# Computed formation energy and elastic constant C11: crystals that contain silicon

Each row of the table below is one of 10 crystals that contain silicon. The columns give the formation energy and elastic constant C11, which we calculated with PET-OMAD-S in UPET 0.3.1.

| crystal | structure | formation energy (eV/atom) | C11 (GPa) |
|---|---|---|---|
| ZnSiSb2 | I-42d | 0.046 | 79.0 |
| SiC | R-3m | 0.027 | 451.6 |
| SiGe | P-6m2 | 0.012 | 140.8 |
| Si5Ge3 | P-43m | 0.009 | 124.9 |
| W3MoSi5Ge3 | P4mm | −0.323 | 364.2 |
| La2Y2Si3 | P-6m2 | −0.377 | 73.1 |
| Ta2Si | I4/mcm | −0.606 | 292.9 |
| Ti3Ta3Si2B | P-62m | −0.636 | 318.2 |
| SrPt2Si | P6_222 | −0.981 | 176.7 |
| Zr5SiN8 | R-3m | −1.423 | 306.8 |

Looking down the formation energy column, we found the largest value for ZnSiSb2 (0.046 eV/atom) and the smallest for Zr5SiN8 (−1.423 eV/atom). We looked for a trend between the formation energy and the elastic constant C11 and did not find one in this table. Among the crystals, 3 contain germanium. Their mean formation energy was −0.101 eV/atom, while the others had a mean formation energy of −0.564 eV/atom.